# Table of calculated transverse speed of sound, shear modulus and formation energy for crystals of 5 elements

For 9 crystals of 5 elements, the transverse speed of sound, shear modulus and formation energy given in the table were obtained from PBEsol calculations performed with VASP 6.6.1.

```
crystal                transverse speed of sound (km/s)  shear modulus (GPa)  formation energy (eV/atom)
Cs2InAgBrCl5 (I4mm)                                1.66                 11.9                     -1.4121
ZnInCdCuS4 (I-4)                                   2.33                 25.7                     -0.6084
Y2Ti4AgAuO12 (Pm)                                  2.07                 26.6                     -2.7341
CsLiTaNbO6 (R3m)                                   2.16                 29.5                     -2.5348
Ga2In2SbAsP2 (Pm)                                  2.51                 32.5                     -0.2023
ScAlInBP4 (Cm)                                     3.08                 35.0                     -0.3164
Ga2CuPSeS (C222_1)                                 2.84                 38.6                     -0.4806
Sr3Ga3SiGe2H3 (R3)                                 2.98                 43.4                     -0.5116
Lu2TaNbSi4O16 (P-4m2)                              4.05                105.1                     -3.0896
```

The shear modulus and the transverse speed of sound tend to increase together, so that crystals whose shear modulus is higher mostly show a higher transverse speed of sound. This trend does not hold for every pair, however. Of Y2Ti4AgAuO12 and ZnInCdCuS4, Y2Ti4AgAuO12 has the higher shear modulus (26.6 GPa against 25.7 GPa), yet its transverse speed of sound (2.07 km/s) is lower than that of ZnInCdCuS4 (2.33 km/s). The transverse speed of sound ranges from 1.66 km/s for Cs2InAgBrCl5 to 4.05 km/s for Lu2TaNbSi4O16. Calculations of this kind do not show whether all of these crystals can be made, and some of them exist only on paper.